The elastic constant C44, elastic constant C11 and formation energy of crystals of four elements

For 8 crystals of four elements, the table gives the elastic constant C44, elastic constant C11 and formation energy. The values come from calculations with PET-OMat-S, carried out in UPET.

<table>
<tr><th>crystal</th><th>C44 (GPa)</th><th>C11 (GPa)</th><th>formation energy (eV/atom)</th></tr>
<tr><td>Al2Ga2InAs5 (R3m)</td><td>31</td><td>110.90</td><td>-0.352</td></tr>
<tr><td>AlGaInN3 (P4mm)</td><td>100</td><td>445.11</td><td>-0.235</td></tr>
<tr><td>Al3CuPd3Pt (P4mm)</td><td>72</td><td>157.14</td><td>-0.753</td></tr>
<tr><td>Al3CoNiPt (P4mm)</td><td>101</td><td>235.15</td><td>-0.724</td></tr>
<tr><td>WMo3Si4Ge4 (I4mm)</td><td>145</td><td>390.50</td><td>-0.229</td></tr>
<tr><td>Cd8TeSe4S3 (R3m)</td><td>13</td><td>69.98</td><td>-0.596</td></tr>
<tr><td>Y2MgAu2Sn (P3m1)</td><td>37</td><td>101.46</td><td>-0.696</td></tr>
<tr><td>HfCrW2N2 (P4mm)</td><td>135</td><td>456.87</td><td>-0.599</td></tr>
</table>

The elastic constant C11 and the elastic constant C44 mostly rise together in this table. Compare Al2Ga2InAs5 with Y2MgAu2Sn. The elastic constant C11 is 110.90 GPa for Al2Ga2InAs5 and 101.46 GPa for Y2MgAu2Sn. The elastic constant C44, however, is 31 GPa for Al2Ga2InAs5 and 37 GPa for Y2MgAu2Sn, so it is lower for Al2Ga2InAs5. The elastic constant C44 is highest for WMo3Si4Ge4 (145 GPa). It is lowest for Cd8TeSe4S3 (13 GPa).